# Formation energy and Debye temperature of crystals that contain strontium

The following table contains calculated values: the formation energy and Debye temperature of 10 crystals that contain strontium, obtained with SevenNet-l3i5 in SevenNet.

```
crystal          structure  formation energy (eV/atom)  elastic Debye temperature (K)
SrTiGaIr             F-43m                       −0.09                            238
Sr2NiCuP2            P-6m2                       −0.84                            324
Sr3MgO               Pm-3m                       −1.10                            244
Sr2PtSO6              C2/m                       −1.60                            325
NaSr2AuO4           P4/mmm                       −1.79                            336
SrCaSn2O6            Fm-3m                       −2.12                            544
BaSrLa2Cu2B2O10         P4                       −2.48                            356
Sr2SiO4             I4/mmm                       −2.78                            535
Sr2ZrHfO6             P4mm                       −3.28                            445
BaSrHf2O6            Fm-3m                       −3.37                            481
```

As the formation energy increases, the Debye temperature mostly decreases. Not every pair follows this pattern. For SrCaSn2O6 the formation energy is −2.12 eV/atom and for Sr2ZrHfO6 it is −3.28 eV/atom, so SrCaSn2O6 has the higher formation energy, yet the Debye temperature of SrCaSn2O6, 544 K, is higher than the 445 K of Sr2ZrHfO6. The highest formation energy is found for SrTiGaIr and the lowest for BaSrHf2O6.